### Project table of point defects in crystals that contain hafnium with distance to the site's neighbours, change in volume per atom and density of states near the Fermi level

We ran PBE calculations in the unnamed plane-wave code on 13 point defects in crystals that contain hafnium and collected their distance to the site's neighbours, change in volume per atom and density of states near the Fermi level in the table below.

```
crystal     crystal structure                                            defect  mean distance to neighbours (Å)  change in volume (%)  DOS within 0.4 eV of the Fermi level (states/eV per atom)
ZrHfN2                    P-1                        Cl-doped, cell of 32 atoms                           2.5473                 3.192                                                        0.3
HfTiSi2Ge2               F222                        Zr-doped, cell of 36 atoms                           2.8620                 1.135                                                        0.4
Sc3HfN4                 Pm-3m                         C-doped, cell of 32 atoms                           2.2560                 0.688                                                        0.1
Hf2W2C3                  R-3m                        Cl-doped, cell of 28 atoms                           2.5410                 3.295                                                        0.5
ZrHfAl4C5                 R3m                        Sn-doped, cell of 33 atoms                           2.1531                 1.989                                                        0.1
ZrHf2CN2                 P3m1                        Mo-doped, cell of 24 atoms                           2.3109                -1.197                                                        0.3
Hf5TiN6                 P-3m1                                           16.7% C                           2.2216                 1.191                                                        0.3
HfNbAlC                 P-6m2                                          8.33% Zr                           2.2888                 0.757                                                        0.3
Hf3Ti2N5                 C2/m                         P-doped, cell of 30 atoms                           2.4001                 3.733                                                        0.4
ZrHf5TiN7                 R3m                                          6.67% Bi                           2.4569                 2.420                                                        0.3
Zr2Hf3N5                 R-3m                                           6.67% O                           2.3665                 0.152                                                        0.3
Hf4C3N                   R-3m  25% Zr, −0.5% biaxial strain in the (0001) plane                           2.3434                 0.524                                                        0.2
Zr2HfTiSi4                 Pm                                          12.5% Nb                           2.6938                -0.960                                                        0.4
```

Where the distance to the site's neighbours is larger, the density of states near the Fermi level is usually higher too. An exception to watch for is Hf4C3N with 25% Zr. Its distance to the site's neighbours of 2.3434 Å is above the 2.2216 Å of Hf5TiN6 with 16.7% C, and still its density of states near the Fermi level (0.2 states/eV per atom) is lower than that of Hf5TiN6 with 16.7% C (0.3 states/eV per atom). The 5 crystals that contain titanium have a mean distance to the site's neighbours of 2.5269 Å. The others average 2.3509 Å. No crystal in the table has a distance to the site's neighbours above that of Zr-doped HfTiSi2Ge2 (2.8620 Å) or below that of Sn-doped ZrHfAl4C5 (2.1531 Å).